Each row is one of 13 crystals that contain strontium, and the columns give its formation energy and elastic constant C12 as calculated with MACE-MPA-0 using MACE 0.3.16.

```
crystal,formation energy (eV/atom),C12 (GPa)
SrGe2PbO6 (Fm-3m),-1.8949,126.6
SrNb3O6 (R3m),-2.2600,119.7
Sr3Ru2SnO9 (P4/mmm),-2.0252,110.0
Sr2HfGeO6 (Fm-3m),-2.9872,99.0
Sr2TaAlO6 (P4/mmm),-3.1739,94.8
Sr2Hf3PbO9 (P4/mmm),-3.2515,88.5
BaSrHfTaO6 (F-43m),-3.2478,87.0
SrZnS2 (R-3m),-1.2096,80.4
Sr3Hf2TaO9 (P4/mmm),-3.3629,79.2
Sr2ZrPbO6 (Fm-3m),-2.5653,78.2
Sr2ZrSnO6 (Fm-3m),-2.8696,76.0
SrAl2InAs (P3m1),-0.2928,28.3
Cs3Sr (Cu3Au type),0.1359,2.6
```

There is no clear tendency between formation energy and elastic constant C12 among these crystals.